## Calculated lattice parameter a and maximum atomic spin moment of crystals with the half-Heusler structure

The table below lists the lattice parameter a and maximum atomic spin moment of 18 crystals with the half-Heusler structure, as calculated with PBEsol in the unnamed plane-wave code. The mean atomic mass given in the table was not a result of the calculations but followed from the chemical formula.

| crystal | a (Å) | max. spin moment of an atom (μB) | mean atomic mass (u) |
|---|---|---|---|
| VNiSi | 5.420 | 0.67 | 45.9 |
| NiMoSi | 5.540 | 0.73 | 60.9 |
| MnNiSb | 5.817 | 3.53 | 78.5 |
| FeNiSb | 5.762 | 2.85 | 78.8 |
| MnCuSb | 5.974 | 3.80 | 80.1 |
| TiPtSi | 5.779 | 0.15 | 90.3 |
| VPtSi | 5.680 | 1.38 | 91.4 |
| MnRhSb | 6.006 | 3.44 | 93.2 |
| MnPdSb | 6.122 | 3.84 | 94.4 |
| GdNiSb | 6.307 | 6.92 | 112.6 |
| TbNiSb | 6.269 | 5.90 | 113.1 |
| DyNiSb | 6.266 | 4.80 | 114.3 |
| HoNiSb | 6.265 | 3.69 | 115.1 |
| ErNiSb | 6.252 | 2.66 | 115.9 |
| MnPtSn | 6.119 | 3.59 | 122.9 |
| MnPtSb | 6.143 | 3.78 | 123.9 |
| GdPtSb | 6.570 | 6.94 | 158.0 |
| DyPtBi | 6.663 | 4.77 | 188.9 |

No crystal in the table exceeded GdPtSb in maximum atomic spin moment (6.94 μB), and none fell below TiPtSi (0.15 μB). Crystals with a larger maximum atomic spin moment tended to have a larger lattice parameter a as well. This tendency did not hold for MnCuSb and ErNiSb. Although MnCuSb had the larger maximum atomic spin moment (3.80 μB against 2.66 μB), its lattice parameter a of 5.974 Å was smaller than the 6.252 Å of ErNiSb.